## Table of maximum zone-centre phonon frequency without LO shift and bulk modulus for crystals that contain phosphorus

The table lists maximum zone-centre phonon frequency without LO shift and bulk modulus for 9 crystals that contain phosphorus, all calculated with PET-MAD-S 1.6 in UPET. It remains open from these calculations whether all the crystals can be made. Several are only hypothetical.

| crystal | structure | max. phonon at Γ, no LO shift (cm⁻¹) | bulk modulus (GPa) |
|---|---|---|---|
| SrCaPCl | P4/mmm | 257 | 43.66 |
| Cd3SbP | Pmm2 | 228 | 45.78 |
| Al3Ga3Sb5P | P3m1 | 375 | 54.74 |
| AlSbP2F2 | P2/m | 492 | 56.02 |
| GaIn5SbP5 | Pmm2 | 338 | 62.03 |
| Zn2Sn2AsP3 | C2 | 332 | 64.03 |
| Al4SbAs2P | Pmm2 | 408 | 64.40 |
| InBSbP | R3m | 687 | 77.11 |
| TaWMo4P6 | Pmm2 | 421 | 196.91 |

The highest bulk modulus was found for TaWMo4P6, at 196.91 GPa. The lowest bulk modulus was that of SrCaPCl, at 43.66 GPa. A tendency showed between maximum zone-centre phonon frequency without LO shift and bulk modulus: the two mostly rose together. Al3Ga3Sb5P and Zn2Sn2AsP3 did not fit the tendency. Al3Ga3Sb5P had the higher maximum zone-centre phonon frequency without LO shift, 375 cm⁻¹ against 332 cm⁻¹, and still the lower bulk modulus, 54.74 GPa against 64.03 GPa. AlSbP2F2 and Al4SbAs2P were a further exception: AlSbP2F2 had the higher maximum zone-centre phonon frequency without LO shift (492 cm⁻¹ against 408 cm⁻¹), yet its bulk modulus was lower than that of Al4SbAs2P (56.02 GPa against 64.40 GPa).